**Films that contain germanium: work function and density of states near the Fermi level**

In this section we turn to 7 films that contain germanium, whose work function and density of states near the Fermi level were calculated with rSCAN using GPAW 26.7.0 and are set out in the table below. The crystal structures used here had been relaxed beforehand with PBE.

```
crystal,crystal structure,film,work function (eV),DOS within 0.2 eV of the Fermi level (states/eV per atom)
NiPdSiGe(100),Pmn2_1,7.0 Å,4.68,0.398
TaGe2(0001),P6_222,13.6 Å,4.52,0.588
Rh3Ge2Sb(001),–,"10 Å, Sb at the surface",4.81,0.481
Pt2SiGe(100),Pmn2_1,9.1 Å,4.96,0.382
RhGe(001),–,"10 Å, Ge at the surface",4.66,0.534
WSiGe(110),–,"9 Å, Ge at the surface",4.47,0.547
PtGe2(010),Pnnm,15.7 Å,4.71,0.423
```

Of the crystals listed, TaGe2(0001) has the highest density of states near the Fermi level, 0.588 states/eV per atom, and Pt2SiGe(100) the lowest, at 0.382 states/eV per atom. Comparing the density of states near the Fermi level with the work function, one finds that a higher density of states near the Fermi level goes with a smaller work function in most of the table. The tendency does not hold everywhere. Compared with NiPdSiGe(100), Rh3Ge2Sb(001) has the higher density of states near the Fermi level (0.481 states/eV per atom against 0.398 states/eV per atom) but a work function that is larger, 4.81 eV against 4.68 eV.